## Table of Young's modulus and elastic constant C11 for crystals with the spinel structure

Calculations with PBE in the unnamed code gave the Young's modulus and elastic constant C11 listed here for 10 crystals with the spinel structure.

\begin{tabular}{lrr}
\hline
crystal & Young's modulus (GPa) & C11 (GPa) \\
\hline
Al2CdS4 & 89 & 102.7 \\
AlCo2O4 & 199 & 278.1 \\
Cd2SnO4 & 98 & 160.6 \\
In2CdO4 & 120 & 164.7 \\
Sc2ZnO4 & 192 & 225.4 \\
Zn2SnO4 & 128 & 182.1 \\
AlNi2O4 & 127 & 222.7 \\
Mg2SnO4 & 173 & 192.6 \\
Cr2CdS4 & 85 & 111.3 \\
Ga2CdO4 & 146 & 193.2 \\
\hline
\end{tabular}

Where the Young's modulus was higher, the elastic constant C11 was usually higher too. A counterexample was Mg2SnO4 compared with AlNi2O4. Its Young's modulus of 173 GPa exceeded the 127 GPa of AlNi2O4, but its elastic constant C11 of 192.6 GPa was lower than the 222.7 GPa of AlNi2O4. The mean elastic constant C11 was 146.5 GPa for the 5 crystals that contain cadmium, against 220.2 GPa for the rest.